**Crystals of space group I-4 that contain sulfur: minimum direct gap, lattice parameter c and effective electron mass**

The table below lists the minimum direct gap, lattice parameter c and effective electron mass of 6 crystals of space group I-4 that contain sulfur. All values were calculated with WC using SIESTA 5.4.2.

```
crystal    minimum direct gap (eV)   c (Å)  electron mass (mₑ)
AlGaAu2S4                    0.493  10.673               0.102
AlGaAg2S4                    1.485  10.471               0.181
Ga2HgS4                      1.713  10.323               0.185
ZnAu2SiS4                    0.785  10.314               0.132
Ga2CdS4                      2.175  10.282               0.205
Al2CdS4                      2.890  10.192               0.258
```

The effective electron mass and the lattice parameter c tend to move in opposite directions: where the effective electron mass is larger, the lattice parameter c is mostly smaller. We should not read too much into this tendency. For AlGaAg2S4 the effective electron mass is 0.181 mₑ and for ZnAu2SiS4 it is 0.132 mₑ, so AlGaAg2S4 has the larger effective electron mass. Its lattice parameter c, however, is larger, at 10.471 Å against 10.314 Å. Among the crystals in the table, AlGaAu2S4 has the largest lattice parameter c (10.673 Å), and Al2CdS4 has the smallest lattice parameter c (10.192 Å).